# Density and lattice parameter a across crystals with the half-Heusler structure

Take 12 crystals with the half-Heusler structure. Their density and lattice parameter a, as listed below, were obtained from SevenNet-l3i5 calculations in SevenNet 0.13.0. The mean atomic mass is given by the composition. The calculations do not produce it.

| crystal | density (g/cm³) | mean atomic mass (u) | a (Å) |
|---|---|---|---|
| LiZnP | 3.6 | 34.43 | 5.762 |
| LiMgAs | 2.9 | 35.39 | 6.212 |
| NaAgO | 5.3 | 48.95 | 5.706 |
| NiRuSi | 7.6 | 62.62 | 5.473 |
| ScNiSb | 6.6 | 75.14 | 6.114 |
| VNiSb | 7.5 | 77.13 | 5.902 |
| MnCoSb | 7.9 | 78.54 | 5.825 |
| MgNiBi | 7.9 | 97.33 | 6.273 |
| HfAlPd | 8.8 | 103.96 | 6.166 |
| YbNiSb | 9.1 | 117.83 | 6.378 |
| HfCoSb | 9.6 | 119.73 | 6.277 |
| LuNiBi | 11.2 | 147.55 | 6.404 |

In the table, LuNiBi has the largest lattice parameter a. That value is 6.404 Å. At the other end sits NiRuSi, with 5.473 Å. Now compare the mean atomic mass with the lattice parameter a. Crystals whose mean atomic mass is higher mostly have a larger lattice parameter a too. This is a tendency, not a strict rule. Not every pair follows this. For MnCoSb, the mean atomic mass is 78.54 u, above the 35.39 u of LiMgAs. But the lattice parameter a of MnCoSb is 5.825 Å, which is smaller than the 6.212 Å of LiMgAs.